I calculated the change in volume per atom, gap between filled and empty levels and maximum atomic spin moment of 13 point defects in crystals that contain oxygen with HSE06, running the unnamed code, and set out the values in the table below.

| crystal | crystal structure | defect | change in volume (%) | gap between filled and empty levels (eV) | max. spin moment of an atom (μB) |
|---|---|---|---|---|---|
| LaNbO4 | I4_1/a | 12.5% Hf | 0.246 | 0.00 | 0.15 |
| LaGaSe2O | Pca2_1 | Ge-doped, cell of 40 atoms | 0.148 | 0.72 | 0.17 |
| HfO2 | Pca2_1 | 6.25% H | -0.411 | 1.05 | 0.09 |
| CaAl2O4 | P2_1/m | Sn-doped, cell of 28 atoms | 5.614 | 1.15 | 0.17 |
| ZrO2 | P2_1/c | 25% Lu | 3.952 | 1.18 | 0.75 |
| SiO2 | P4_12_12 | Pd-doped, cell of 24 atoms | 2.376 | 1.84 | 0.73 |
| Ca2VO3 | C2/m | Ti-doped, cell of 48 atoms | 0.232 | 1.87 | 2.39 |
| BeO | P4_2/mnm | Au-doped, cell of 64 atoms | 3.606 | 1.92 | 0.49 |
| CaTiGeO5 | C2/c | P-doped, cell of 32 atoms | 4.444 | 1.96 | 0.39 |
| MgO | rock salt | 6.25% Nb | 2.518 | 1.98 | 1.69 |
| GeO2 | P4_12_12 | H-doped, cell of 24 atoms | 4.348 | 2.24 | 0.14 |
| CaV2O6 | C2/m | Sn-doped, cell of 27 atoms | 3.161 | 2.70 | 0.87 |
| InGaZnO4 | R3m | Cr-doped, cell of 28 atoms | -2.400 | 3.11 | 2.69 |

The change in volume per atom ranges from -2.400 % for Cr-doped InGaZnO4 to 5.614 % for Sn-doped CaAl2O4. I have looked for a pattern linking change in volume per atom and maximum atomic spin moment in these data and found none that is clear.